## Computed defect formation energy and maximum gap near the Fermi level of point defects in crystals that contain nitrogen

This table gives computed defect formation energy and maximum gap near the Fermi level for 15 point defects in crystals that contain nitrogen. The calculations used PBEsol as implemented in Quantum ESPRESSO 7.5.

| crystal | crystal structure | defect | defect formation energy (eV) | max. gap near the Fermi level (eV) |
|---|---|---|---|---|
| GaInN2 | P3m1 | N vacancy (site 4 of 8), cell of 47 atoms | 1.58 | 0.5 |
| Al2Ga2InN5 | R3m | N vacancy (next to 4 Al), cell of 29 atoms | 5.23 | 1.2 |
| YSc3InN5 | Cm | Sc vacancy (site 1 of 3), cell of 29 atoms | 9.48 | 1.2 |
| Al2GaInN4 | Cm | Al-on-Ga antisite, cell of 32 atoms | -1.78 | 1.7 |
| LiH2N | I-4 | Li vacancy (14-fold site), cell of 31 atoms | 3.43 | 2.8 |
| Si2GeSn3N8 | C2 | Sn vacancy (site 2 of 2), cell of 27 atoms | 7.97 | 0.5 |
| Sc2AlN3 | P-3m1 | N vacancy (next to 6 Sc), cell of 23 atoms | 4.24 | 0.2 |
| AlGa2N3 | Cm | Ga vacancy (site 4 of 4), cell of 23 atoms | 7.52 | 1.5 |
| GaAlN2 | Cm | N vacancy (site 3 of 6), cell of 23 atoms | 5.20 | 2.1 |
| YScInN3 | P3m1 | Sc-on-In antisite, cell of 24 atoms | -4.23 | 0.9 |
| Ge2SiN4 | Cc | Ge vacancy (site 1 of 2), cell of 27 atoms | 8.49 | 1.9 |
| Li3N | P6/mmm | N vacancy, cell of 31 atoms | 2.74 | 0.3 |
| ZnSiN2 | R3m | N vacancy (next to 1 Si), cell of 27 atoms | 1.92 | 1.1 |
| AlIn2N3 | Cmc2_1 | In-on-Al antisite, cell of 36 atoms | 3.34 | 0.8 |
| ScGaIn2N4 | P3m1 | In-on-Ga antisite, cell of 32 atoms | 0.64 | 0.6 |

The maximum gap near the Fermi level spans from 0.2 eV for the N vacancy in Sc2AlN3 to 2.8 eV for the Li vacancy in LiH2N. Knowing the defect formation energy of a crystal here does not indicate its maximum gap near the Fermi level in any clear way.

Each defect is neutral. Its energy is computed for atoms exchanged with the pure elements.